# Screening results: basal-plane Drude plasma energy and density of states near the Fermi level for crystals that contain copper

We ran PBEsol calculations in the unnamed code for 8 crystals that contain copper. The table gives the resulting basal-plane Drude plasma energy and density of states near the Fermi level for each of them.

```
crystal           basal-plane Drude plasma energy (eV)  DOS within 0.2 eV of the Fermi level (states/eV per atom)
AlCuAg (P3m1)                                     7.36                                                      0.299
AlCu3 (P4/mmm)                                    8.82                                                      0.303
CuAg2Rh (P4/mmm)                                  6.38                                                      0.844
CuAg2Ru (P3m1)                                    6.36                                                      0.811
NbCu (I4_1/amd)                                   4.12                                                      1.096
Cu2AgRh (P4/mmm)                                  5.87                                                      0.607
InCuAuPd (P3m1)                                   6.53                                                      0.328
Al2Cu3Ag (P3m1)                                   6.98                                                      0.310
```

As a rule, though not without exceptions, a crystal with a higher density of states near the Fermi level in this table has a lower basal-plane Drude plasma energy. Not every crystal fits, though. CuAg2Rh has a density of states near the Fermi level of 0.844 states/eV per atom against 0.607 states/eV per atom for Cu2AgRh, but its basal-plane Drude plasma energy, at 6.38 eV, is higher than the 5.87 eV of Cu2AgRh.

For the 3 entries that contain aluminium, the mean density of states near the Fermi level comes to 0.304 states/eV per atom, while the remaining crystals average 0.737 states/eV per atom. The highest density of states near the Fermi level belongs to NbCu and the lowest density of states near the Fermi level to AlCuAg, with 1.096 states/eV per atom and 0.299 states/eV per atom respectively.